The table lists the minimum direct gap and effective electron mass of 10 crystals that contain hafnium. We calculate all values with rSCAN in VASP. Before these calculations, we relax the crystal structures with r2SCAN.

| crystal | structure | minimum direct gap (eV) | electron mass (mₑ) |
|---|---|---|---|
| HfSi3O8 | P-4m2 | 5.3 | 0.7 |
| Hf2N2O | C2/c | 2.6 | 0.8 |
| HfSi2PbO8 | P3 | 2.3 | 1.3 |
| HfSnPb2O6 | P4/mmm | 3.0 | 0.3 |
| ZrHfPb2O6 | Pmm2 | 3.0 | 0.3 |
| SrHfAl2O6 | R32 | 4.3 | 0.7 |
| HfSiC2 | P3m1 | 1.5 | 0.7 |
| Zr3HfO8 | Amm2 | 4.7 | 0.9 |
| SrCaHf2O6 | Fm-3m | 4.3 | 0.5 |
| HfSi2CO8 | P3 | 5.4 | 0.7 |

In this table, the minimum direct gap and the effective electron mass show no clear relation. Averaged over the 4 crystals that contain silicon, the effective electron mass is 0.8 mₑ. For the remaining crystals, the mean is 0.6 mₑ.